The table lists the band gaps of 8 crystals that contain gallium, calculated with HSE06 in VASP 6.6.1. These calculations start from structures relaxed with another method, PBE. The mean atomic mass requires no calculation beyond the formula itself.

```
crystal            mean atomic mass (u)  band gap (eV)
Sc8AlGaN10 (R-3m)                 29.82           1.10
Ga3AsP2 (P3m1)                    57.67           1.88
Y2Sc3GaN6 (R3)                    38.87           2.42
Al3GaO6 (R3)                      24.67           6.40
ScGaIn2O6 (R3)                    44.03           3.76
AlGa2B2P5 (R3m)                   34.29           1.47
Mn3GaN (Pm-3m)                    49.71           0.00
GaAlAs2 (F-43m)                   61.64           1.50
```

The band gap ranges from 0.00 eV for Mn3GaN to 6.40 eV for Al3GaO6. In this table, band gap and mean atomic mass show no clear relation. For the 3 crystals that contain nitrogen, the mean band gap comes to 1.17 eV. The remaining crystals average 3.00 eV.